Values of band gap on the k-point mesh, volume per atom and net spin moment per atom are given for 7 crystals of space group Pnma. They were obtained from PBE+U calculations run in VASP. Gaps under 0.1 eV are given as zero. Unlike the other columns, the mean atomic mass requires no calculation beyond the formula.

```
crystal,gap on the k-point mesh (eV),mean atomic mass (u),volume per atom (Å³),net moment per atom (μB)
GdAlO3,5.0,46,10.7,1.400
ScNiO3,0.2,30,11.4,0.600
CoNiCuO4,0.0,35,10.6,0.289
VTl2O3,1.1,85,20.9,0.167
Rb2Fe2O3,2.1,47,22.1,0.000
Cs2Co2O3,1.7,62,23.1,0.000
RbVO2F2,3.6,34,19.9,0.000
```

Crystals with a larger volume per atom tend to have a smaller net spin moment per atom. An exception is GdAlO3: its volume per atom is larger than that of CoNiCuO4 (10.7 Å³ against 10.6 Å³), yet its net spin moment per atom is larger (1.400 μB against 0.289 μB). Similar volume per atom does not imply similar net spin moment per atom: GdAlO3 and CoNiCuO4 have values of volume per atom of 10.7 Å³ and 10.6 Å³, yet values of net spin moment per atom of 1.400 μB and 0.289 μB.